Computed volume per atom and formation energy in crystals of space group Pnma

We calculated the volume per atom and formation energy of 15 crystals of space group Pnma with WC in SIESTA 5.4.2 and give the results in the table. The mean atomic mass is read off the formula, so it does not depend on the calculations.

| crystal | mean atomic mass (u) | volume per atom (Å³) | formation energy (eV/atom) |
|---|---|---|---|
| TiPtSi | 90.34 | 14.65 | -1.06 |
| TiCoSi | 44.96 | 12.73 | -0.88 |
| MnAsS | 53.97 | 19.80 | -0.29 |
| TiNiSi | 44.88 | 12.89 | -0.91 |
| CuAsS | 56.84 | 19.30 | -0.15 |
| HfPbO3 | 86.74 | 13.78 | -2.71 |
| CaF2 | 26.02 | 12.08 | -4.21 |
| AgAsS | 71.62 | 23.24 | -0.05 |
| PdGe | 89.53 | 16.15 | -0.48 |
| Pt2Si | 139.41 | 14.57 | -0.63 |
| CaCl2 | 36.99 | 21.96 | -2.72 |
| NaTi2O4 | 26.10 | 10.37 | -3.02 |
| PdSi | 67.25 | 14.72 | -0.58 |
| PtSi | 111.58 | 15.12 | -0.71 |
| TiRuSi | 59.01 | 14.28 | -0.84 |

- In most cases a crystal whose formation energy is higher than another's also has a volume per atom that is larger.
- Pt2Si and CaCl2 go the other way. Although the formation energy of Pt2Si is higher (-0.63 eV/atom versus -2.72 eV/atom), its volume per atom of 14.57 Å³ is smaller than the 21.96 Å³ found for CaCl2.
- HfPbO3 and CaCl2 have nearly the same formation energy, -2.71 eV/atom and -2.72 eV/atom, yet their volumes per atom clearly differ: 13.78 Å³ and 21.96 Å³.